Data set of crystals that contain nitrogen: minimum direct gap and mean nearest-neighbour distance

For 6 crystals that contain nitrogen we calculated the minimum direct gap and mean nearest-neighbour distance with PW91, using ABINIT 10.8.3, and collected the results in the table below. The mean atomic mass is included for reference. It follows from the formula and involves no calculation of the crystal.

```
crystal    structure  minimum direct gap (eV)  mean nearest-neighbour distance (Å)  mean atomic mass (u)
BN          wurtzite                      8.3                                 1.57                    12
ScAl2GaN4       P3m1                      2.8                                 1.94                    28
YAl2GaN4        P3m1                      2.2                                 1.96                    34
Sc2AlN3         Immm                      1.6                                 2.14                    26
Al2GaInN4       P3m1                      1.1                                 1.95                    37
AlIn2N3         Immm                      1.0                                 2.18                    50
```

Across the table, a larger mean nearest-neighbour distance tends to go with a smaller minimum direct gap. YAl2GaN4 and Al2GaInN4 are an example where the tendency fails: the mean nearest-neighbour distance of YAl2GaN4 is larger (1.96 Å against 1.95 Å), and still its minimum direct gap, 2.2 eV, is larger than the 1.1 eV found for Al2GaInN4. AlIn2N3 has the largest mean nearest-neighbour distance in the table, at 2.18 Å. The smallest mean nearest-neighbour distance belongs to BN, at 1.57 Å.